### Poisson's ratio, elastic constant C33 and elastic constant C11 of crystals of space group R-3m that contain nitrogen

Each of the 9 crystals of space group R-3m that contain nitrogen in the table was calculated with PBEsol in VASP 6.6.1, and the columns give the Poisson's ratio, elastic constant C33 and elastic constant C11 that came out.

```
crystal    Poisson's ratio  C33 (GPa)  C11 (GPa)
Si3Ge3N8              0.19        628        593
ScAl2InN4             0.23        492        442
YScAl2N4              0.25        465        403
YHfN2                 0.21        427        440
YScGa2N4              0.34        385        365
Hf2AgN3               0.37        385        316
HfZnN2                0.38        330        456
SrCN2                 0.39        148         86
Ca2N                  0.31         56        105
```

The Poisson's ratio spans the range from 0.19 for Si3Ge3N8 to 0.39 for SrCN2. There is a tendency in the table: a higher elastic constant C33 mostly comes with a lower Poisson's ratio. Compare Hf2AgN3 with Ca2N. Although Hf2AgN3 has a higher elastic constant C33 (385 GPa versus 56 GPa), its Poisson's ratio is higher (0.37 versus 0.31).